**Crystals that contain manganese: net spin moment per atom and band gap on the k-point mesh**

The following table covers 8 crystals that contain manganese. The net spin moment per atom and band gap on the k-point mesh given there were calculated in VASP with PBE+U. Gaps under 0.1 eV are given as zero.

| crystal | structure | net moment per atom (μB) | gap on the k-point mesh (eV) |
|---|---|---|---|
| CsKMnO3 | Cmcm | 0.00 | 1.06 |
| Rb3Mn2FeF9 | P6_3/mmc | 0.00 | 3.43 |
| Mn2Te3O8 | C2/c | 0.00 | 2.63 |
| V6MnPb2O18 | R3 | 0.18 | 1.65 |
| K3Mn6O13 | C2/m | 0.86 | 0.00 |
| Li2MnAgO3 | P4_2/mnm | 0.51 | 0.00 |
| Sr3CaMn2O6 | Cm | 0.67 | 0.00 |
| MnAg2OF4 | Cmcm | 0.54 | 0.00 |

Crystals with a larger net spin moment per atom tend, on the whole, to have a smaller band gap on the k-point mesh. For V6MnPb2O18 and CsKMnO3 the tendency is reversed. The net spin moment per atom is 0.18 μB for V6MnPb2O18 and 0.00 μB for CsKMnO3, while the band gap on the k-point mesh is 1.65 eV and 1.06 eV, so that the band gap on the k-point mesh of V6MnPb2O18 is larger despite its larger net spin moment per atom.